## Overview of volume per atom and basal-plane product of resistivity and mean free path in crystals of space group P3m1

This table lists the volume per atom and basal-plane product of resistivity and mean free path of 8 crystals of space group P3m1, as calculated with PBEsol in VASP 6.6.1.

```
crystal,volume per atom (Å³),basal-plane product of resistivity and mean free path (×10⁻¹⁶ Ω m²)
Ta2Nb2CN,13.52,12.328
Sn5C,28.15,33.325
Co2NiRu,11.24,5.759
TiNbGe,16.94,10.409
TiNbSi,16.75,10.039
CuAgPdBi,18.39,11.129
TiNbC,13.20,8.052
CoIr,12.51,5.230
```

As a rule, a larger volume per atom goes with a larger basal-plane product of resistivity and mean free path in this table, though not in every case. TiNbGe and Ta2Nb2CN go against this tendency. The volume per atom of TiNbGe is larger (16.94 Å³ against 13.52 Å³), but its basal-plane product of resistivity and mean free path is smaller (10.409 ×10⁻¹⁶ Ω m² against 12.328 ×10⁻¹⁶ Ω m²). The largest basal-plane product of resistivity and mean free path in the table belongs to Sn5C (33.325 ×10⁻¹⁶ Ω m²), the smallest to CoIr (5.230 ×10⁻¹⁶ Ω m²).